Below are 15 point defects in crystals that contain aluminium, each with its substitution energy and maximum gap near the Fermi level as calculated with PBEsol in Quantum ESPRESSO.

| crystal | crystal structure | defect | substitution energy (eV) | max. gap near the Fermi level (eV) |
|---|---|---|---|---|
| AlBN2 | P3m1 | Ge-doped, cell of 36 atoms | 4.8 | 3.5 |
| GaAl3N4 | Pm-3m | Zn-doped, cell of 32 atoms | 1.7 | 2.0 |
| ScAlIn2O6 | P-6m2 | Cl-doped, cell of 30 atoms | 4.4 | 1.8 |
| Al2GaInN4 | Pm | Mg-doped, cell of 32 atoms | 1.2 | 1.8 |
| AlGaIn2O6 | Cm | Si-doped, cell of 30 atoms | -3.4 | 1.7 |
| ScAl2InS6 | R3 | Ga-doped, cell of 40 atoms | 1.3 | 1.7 |
| AlGa2P3 | P3m1 | Zn-doped, cell of 24 atoms | 1.0 | 1.3 |
| AlBiO3 | R3c | Sn-doped, cell of 40 atoms | 0.7 | 1.3 |
| Al4GaAs5 | Imm2 | Si-doped, cell of 30 atoms | 1.8 | 1.1 |
| Al4C3 | R-3m | Mg-doped, cell of 28 atoms | 2.5 | 1.1 |
| AlGaInP3 | Imm2 | Ge-doped, cell of 30 atoms | 1.9 | 1.1 |
| Al2Ga3InN6 | P-4m2 | Pb-doped, cell of 48 atoms | 2.4 | 1.0 |
| Sc2AlN3 | Immm | Pb-doped, cell of 30 atoms | 7.7 | 0.9 |
| AlGa2As3 | Imm2 | Se-doped, −1% biaxial strain in the (001) plane, cell of 30 atoms | 0.4 | 0.7 |
| AlGaSbAs | R3m | Te-doped, cell of 28 atoms | 0.8 | 0.4 |

Sorting by substitution energy leaves the maximum gap near the Fermi level without a recognizable pattern. Averaged over the 3 crystals that contain arsenic, the maximum gap near the Fermi level is 0.7 eV, compared with 1.6 eV for the rest. The largest maximum gap near the Fermi level belongs to Ge-doped AlBN2 (3.5 eV), the smallest to Te-doped AlGaSbAs (0.4 eV). Each defect is neutral, and its energy is given for exchange of atoms with the pure elements.